Results for crystals that contain calcium: elastic constant C44, volume per atom, minimum optical phonon frequency and elastic constant C13

All values in the table come from PET-OMAD-S calculations in UPET 0.3.1, and they cover the elastic constant C44, volume per atom, minimum optical phonon frequency and elastic constant C13 of 11 crystals that contain calcium.

\begin{tabular}{lrrrrr}
\hline
crystal & structure & C44 (GPa) & volume per atom (Å³) & min. optical phonon at Γ (cm⁻¹) & C13 (GPa) \\
\hline
CaSnB2O6 & R-3 & 52 & 11.0 & 163 & 75 \\
CaGe2Sn & P4/mmm & 32 & 21.6 & -61 & 44 \\
CaSc2Si2 & P4mm & 2 & 28.9 & 80 & 33 \\
CaAl2SiPb & P3m1 & 14 & 23.6 & 65 & 32 \\
CaSc2Ge2 & P4mm & 2 & 29.3 & 70 & 31 \\
CaMgSi & P4/nmm & 37 & 22.7 & 141 & 28 \\
CaSc2Sn2 & P4mm & 5 & 33.6 & 78 & 27 \\
Ca4Ag2PbBi & R-3m & 20 & 26.6 & 44 & 23 \\
CaAl2Se4 & I-4 & 15 & 25.3 & 77 & 20 \\
CaMg10Cd & P6/mmm & 13 & 25.4 & -100 & 14 \\
Ca6As2Br3Cl3 & P-4m2 & 18 & 27.5 & 34 & 12 \\
\hline
\end{tabular}

The 3 crystals that contain scandium have a mean elastic constant C44 of 3 GPa, and the others one of 25 GPa. Where the elastic constant C44 is higher, the volume per atom tends to be smaller. Compare Ca4Ag2PbBi with CaAl2SiPb. The elastic constant C44 of Ca4Ag2PbBi is higher (20 GPa against 14 GPa), and still its volume per atom of 26.6 Å³ is larger than that of CaAl2SiPb, which is 23.6 Å³. Comparing Ca6As2Br3Cl3 with CaMg10Cd also breaks the pattern. With 18 GPa, Ca6As2Br3Cl3 has the higher elastic constant C44 of the two (against 13 GPa for CaMg10Cd), while its volume per atom of 27.5 Å³ is larger than the 25.4 Å³ of CaMg10Cd. In the phonon table, a negative frequency stands for an imaginary one. This means the structure is not stable in this form.